## Films with (110) faces and their calculated band gap, ionisation energy and electron affinity

Calculated values of the band gap, ionisation energy and electron affinity for 8 films with (110) faces are summarized below. The calculations used PBEsol as implemented in GPAW 26.7.0 with local orbitals. Relaxation of the crystal structures had been carried out earlier, with r2SCAN.

| crystal | crystal structure | film | band gap (eV) | ionisation energy (eV) | electron affinity (eV) |
|---|---|---|---|---|---|
| BAs(110) | zinc blende | 11.8 Å | 0.18 | 5.0 | 4.9 |
| SnPbTe2(110) | P4/mmm | 6.4 Å | 0.84 | 4.3 | 3.4 |
| SiGe(110) | zinc blende | 15.7 Å, H-capped | 0.87 | 4.3 | 3.4 |
| MgGeP2(110) | I-42d | 8.2 Å | 1.02 | 5.4 | 4.4 |
| CdGeP2(110) | I-42d | 4.0 Å | 1.19 | 5.6 | 4.4 |
| Ba2YNbO6(110) | Fm-3m | 6.0 Å | 2.32 | 5.1 | 2.7 |
| Ta2O5(110) | C2/c | 9.1 Å | 2.89 | 6.7 | 3.8 |
| SiO2(110) | C222_1 | 4.4 Å | 6.08 | 8.1 | 2.0 |

The ionisation energy and the band gap broadly rise together: a higher ionisation energy usually goes with a larger band gap. An example that departs from the trend is BAs(110). Its ionisation energy of 5.0 eV lies above the 4.3 eV of SiGe(110), yet its band gap is smaller: 0.18 eV against 0.87 eV. Of all entries, SiO2(110) shows the largest band gap and BAs(110) the smallest, at 6.08 eV and 0.18 eV respectively.